Minimum optical phonon frequency and band gap in a set of crystals that contain arsenic

For 10 crystals that contain arsenic the calculated minimum optical phonon frequency and band gap are given below. The calculations used r2SCAN and were run in the unnamed code.

| crystal | structure | min. optical phonon at Γ (cm⁻¹) | band gap (eV) |
|---|---|---|---|
| Cu3As | ReO3 type | -97 | 0.89 |
| Ga3SbAs2 | P3m1 | 48 | 0.00 |
| SrAuAs | P6_3/mmc | 52 | 0.00 |
| Al5InAs6 | P31m | 67 | 1.92 |
| LaAsO4 | I4_1/amd | 89 | 4.86 |
| AlBAs2 | R3m | 96 | 0.83 |
| MgGeAsN | P3m1 | 131 | 1.31 |
| AlB3As4 | P-43m | 153 | 1.12 |
| V3As | Pm-3n | 155 | 0.00 |
| Mo2AsN | P-6m2 | 176 | 0.00 |

Band gap and minimum optical phonon frequency do not appear to be connected in any clear way here. Negative entries in the phonon frequency table are how imaginary frequencies are listed here. Where one appears, the structure is not stable in the form that was computed.